### Calculated band gaps of crystals of space group P3m1

Listed here are 10 crystals of space group P3m1 with their band gaps. The values were calculated with r2SCAN, using VASP. The calculations start from structures relaxed beforehand with PBEsol. Unlike the other columns, the mean atomic mass comes from the formula rather than from the calculations.

```
crystal      mean atomic mass (u)  band gap (eV)
GaIn3Sb2As2                100.94           0.00
AlIn2Sb2As                  95.84           0.00
AlTlPt4P3I3                123.78           0.00
CdSnTeSe                   109.42           0.00
CoNiPt2                    126.95           0.00
ZnPbS2                      84.17           0.15
ZnCdTe2                    108.25           1.31
Zn3CdSe4                    78.05           1.46
LuCuIN                      94.86           1.58
ScAl3Ga2N6                  29.12           3.20
```

Close agreement in mean atomic mass between CdSnTeSe and ZnCdTe2 (109.42 u against 108.25 u) is not matched in band gap, where the values are 0.00 eV and 1.31 eV. There is a general tendency for the band gap to be smaller in crystals with a higher mean atomic mass. The tendency does not hold for ZnCdTe2 and AlIn2Sb2As. With a mean atomic mass of 108.25 u, ZnCdTe2 exceeds AlIn2Sb2As (95.84 u), while its band gap of 1.31 eV is larger than the 0.00 eV of AlIn2Sb2As.

These calculations say nothing about whether each crystal can be prepared, and some of them exist only on paper.